# Formation energy, band gap and mean nearest-neighbour distance of crystals of three elements

For 10 crystals of three elements, formation energy, band gap and mean nearest-neighbour distance were calculated with PBE+D3 using CP2K. The results are tabulated below. Mean atomic masses follow from the chemical formulas and are not results of the calculations.

| crystal | structure | formation energy (eV/atom) | band gap (eV) | mean nearest-neighbour distance (Å) | mean atomic mass (u) |
|---|---|---|---|---|---|
| AlBN2 | P3m1 | −1.0668 | 4.09 | 1.66 | 16.5 |
| SiSnC2 | P6_3mc | 0.4662 | 1.81 | 1.96 | 42.7 |
| AlBAs2 | P3m1 | −0.0193 | 0.25 | 2.22 | 46.9 |
| Sb4S3O3 | C2 | −0.6155 | 1.34 | 2.22 | 63.1 |
| In2PN | P-4m2 | 0.0054 | 0.00 | 2.32 | 68.7 |
| GeSnSe4 | P-3m1 | −0.2199 | 0.00 | 2.70 | 84.5 |
| AlAgTe2 | Amm2 | −0.1312 | 0.00 | 2.78 | 97.5 |
| Sb2Te2S | R3m | −0.1485 | 0.41 | 2.93 | 106.2 |
| GaIn2Sb3 | C222_1 | −0.1333 | 0.00 | 2.75 | 110.8 |
| AuHg3O2 | Pmma | −0.1158 | 0.00 | 2.21 | 138.5 |

A larger band gap generally goes with a lower mean atomic mass in this set. One exception is Sb2Te2S compared with In2PN: its band gap is larger (0.41 eV against 0.00 eV), but its mean atomic mass is higher (106.2 u against 68.7 u).